Results for crystals that contain potassium: minimum direct gaps

For 8 crystals that contain potassium, the minimum direct gaps were calculated with HSE03, using the unnamed plane-wave code. The results are given in the table below. Before these calculations, the structures were relaxed with PBE. Unlike the other columns, the mean atomic mass is not calculated but taken from the formula.

```
crystal	mean atomic mass (u)	minimum direct gap (eV)
KAlF4 (I-4m2)	23.68	8.327
KScF4 (I-4m2)	26.67	8.080
KGaF4 (I-4m2)	30.80	7.236
KInF4 (I-4m2)	38.32	5.911
K2TaVO6 (P4/mmm)	40.61	1.340
K2TaNbO6 (P4/mmm)	44.80	3.006
K2BaSi4 (Ima2)	46.84	1.651
K2TaSbO6 (P4/mmm)	47.69	2.344
```

- The minimum direct gap ranges from 1.340 eV for K2TaVO6 to 8.327 eV for KAlF4.
- Crystals with a higher mean atomic mass tend to have a smaller minimum direct gap.
- An exception is found in K2TaSbO6 and K2TaVO6: although the mean atomic mass of K2TaSbO6 is higher (47.69 u against 40.61 u), its minimum direct gap is larger than that of K2TaVO6 (2.344 eV against 1.340 eV).
- Separating the 4 crystals that contain fluorine from the rest gives a mean minimum direct gap of 7.388 eV for the former and 2.085 eV for the latter.
- The series KAlF4 8.327 eV, KGaF4 7.236 eV, KInF4 5.911 eV exchanges one element for the next heavier member of its group. At each step, the minimum direct gap becomes smaller.